## Crystals of two elements, calculated formation energy, lattice thermal conductivity at 300 K and effective hole mass

The table below lists the formation energy, lattice thermal conductivity at 300 K and effective hole mass of 15 crystals of two elements, all calculated with PBEsol in VASP.

| crystal | structure | formation energy (eV/atom) | lattice thermal conductivity at 300 K (W/(m K)) | hole mass (mₑ) |
|---|---|---|---|---|
| HfO2 | P2_1/c | −3.6886 | 12.82 | 2.551 |
| MgF2 | rutile | −3.5698 | 20.16 | 2.923 |
| CdF2 | fluorite | −2.1738 | 4.16 | 2.739 |
| ScN | P6_3/mmc | −1.9524 | 74.21 | 0.330 |
| SrTe | rock salt | −1.7348 | 9.22 | 0.326 |
| ZnS | P6_3mc | −0.8141 | 34.53 | 0.392 |
| IrAs2 | P2_1/c | −0.4951 | 29.94 | 0.484 |
| RuSe2 | Pnnm | −0.4613 | 34.62 | 0.653 |
| PtS | P4_2/mmc | −0.4554 | 56.28 | 0.334 |
| GeSe2 | I-42d | −0.2214 | 1.94 | 0.381 |
| BAs | wurtzite | −0.0196 | 908.88 | 0.297 |
| Si9Ge | Imm2 | 0.0032 | 49.51 | 0.205 |
| Si3Ge | R3m | 0.0099 | 67.51 | 0.197 |
| SiC3 | P-4m2 | 0.4076 | 227.79 | 0.440 |
| SnC | zinc blende | 0.7508 | 156.58 | 0.175 |

The largest effective hole mass in the table belongs to MgF2 (2.923 mₑ), and the smallest to SnC (0.175 mₑ). On the whole, crystals with a higher formation energy have a smaller effective hole mass. The tendency is not without exceptions. SiC3 goes against this: its formation energy is higher than that of SrTe (0.4076 eV/atom against −1.7348 eV/atom), yet its effective hole mass is larger (0.440 mₑ against 0.326 mₑ). The same happens with RuSe2 and ScN. With −0.4613 eV/atom for RuSe2 against −1.9524 eV/atom for ScN, RuSe2 has the higher formation energy, and still its effective hole mass (0.653 mₑ) is larger than that of ScN (0.330 mₑ).